# Calculated effective hole mass and band gap across crystals of four elements

For 6 crystals of four elements, the table gives the effective hole mass and band gap that VASP 6.6.1 yields at the PBEsol level. We derive the mean atomic mass from the formula, not from the calculations.

| crystal | structure | hole mass (mₑ) | band gap (eV) | mean atomic mass (u) |
|---|---|---|---|---|
| MgCdTeS | Pmm2 | 0.4 | 1.080 | 74.1 |
| Co2SbAsS2 | P2_1 | 0.5 | 0.467 | 63.1 |
| InTlTeSe | Ima2 | 0.3 | 0.316 | 131.4 |
| CsK3Se2S4 | Cm | 1.7 | 1.080 | 53.6 |
| CsLaMoO5 | P4/nmm | 2.8 | 3.063 | 56.0 |
| ZrHfTi2O8 | I-4m2 | 3.4 | 3.489 | 41.1 |

The band gap reaches its maximum for ZrHfTi2O8 (3.489 eV) and its minimum for InTlTeSe (0.316 eV). A larger effective hole mass tends to go with a larger band gap in this set. An exception is Co2SbAsS2, whose effective hole mass of 0.5 mₑ is larger than that of MgCdTeS (0.4 mₑ), while its band gap, 0.467 eV, is smaller than that of MgCdTeS, 1.080 eV. The mean band gap reaches 0.876 eV among the 3 crystals that contain sulfur and 2.289 eV among the rest.